## Maximum shift of a host atom, outward shift of the neighbours and defect formation energy of cadmium vacancies

This table records the maximum shift of a host atom, outward shift of the neighbours and defect formation energy obtained for 6 cadmium vacancies. All values were calculated with PBEsol in VASP.

| crystal | crystal structure | defect | max. shift of a host atom (Å) | mean outward shift of neighbours (Å) | defect formation energy (eV) |
|---|---|---|---|---|---|
| Cd6Se5S | P3m1 | Cd vacancy (site 2 of 6), cell of 35 atoms | 0.3 | -0.239 | 3.29 |
| Cd3SeS2 | P3m1 | Cd vacancy (next to 3 S and 1 Se), cell of 23 atoms | 0.3 | -0.128 | 3.71 |
| MgZnCd2O4 | R3m | Cd vacancy (site 2 of 2), cell of 31 atoms | 0.2 | 0.075 | 4.84 |
| MgZn2CdO4 | R3m | Cd vacancy, cell of 31 atoms | 0.2 | 0.047 | 4.53 |
| MgCdS2 | P3m1 | Cd vacancy, cell of 35 atoms | 0.1 | -0.088 | 4.36 |
| KCdSb | P4/nmm | Cd vacancy, cell of 23 atoms | 0.1 | 0.002 | 1.25 |

At 4.84 eV, the Cd vacancy in MgZnCd2O4 showed the highest defect formation energy of the table. The Cd vacancy in KCdSb showed the lowest defect formation energy, at 1.25 eV. As a tendency, the outward shift of the neighbours was larger for crystals with a higher defect formation energy.

One exception was the Cd vacancy in Cd3SeS2: its defect formation energy was higher than that of the Cd vacancy in KCdSb (3.71 eV against 1.25 eV), yet its outward shift of the neighbours was smaller (-0.128 Å against 0.002 Å). The 3 crystals that contain magnesium had a mean defect formation energy of 4.58 eV, the others one of 2.75 eV.